**Minimum direct gaps in crystals of three elements**

The minimum direct gaps shown here were calculated for 11 crystals of three elements with PySCF at the PW91 level. The crystal structures had been relaxed with PBE before these calculations. Mean atomic masses are taken from the formulas, not from the calculations.

| crystal | structure | minimum direct gap (eV) | mean atomic mass (u) |
|---|---|---|---|
| ScAlN2 | P3m1 | 3.2 | 24.99 |
| ZrSiO4 | I4_1/amd | 4.7 | 30.55 |
| TiGeO3 | P4mm | 2.7 | 33.70 |
| AlGa5N6 | P3m1 | 1.8 | 38.30 |
| BaTiO3 | P4mm | 2.3 | 46.64 |
| K2BaSi4 | Ima2 | 1.3 | 46.84 |
| CsNbO3 | Amm2 | 4.2 | 54.76 |
| Rb2PdC2 | P-3m1 | 1.5 | 60.28 |
| Sr3CaSe4 | Cmmm | 2.5 | 77.35 |
| CaPbSe2 | P4/mmm | 0.8 | 101.31 |
| Pb4SeS3 | R-3m | 0.4 | 125.49 |

- For most crystals, the larger the minimum direct gap, the lower the mean atomic mass.
- The trend does not always hold. CsNbO3 has a larger minimum direct gap than AlGa5N6 (4.2 eV against 1.8 eV), yet its mean atomic mass is higher: 54.76 u compared with 38.30 u.
- At 4.7 eV, the minimum direct gap of ZrSiO4 is the largest in the table. At 0.4 eV, that of Pb4SeS3 is the smallest.
- The mean minimum direct gap is 3.5 eV among the 4 crystals that contain oxygen and 1.6 eV among the others.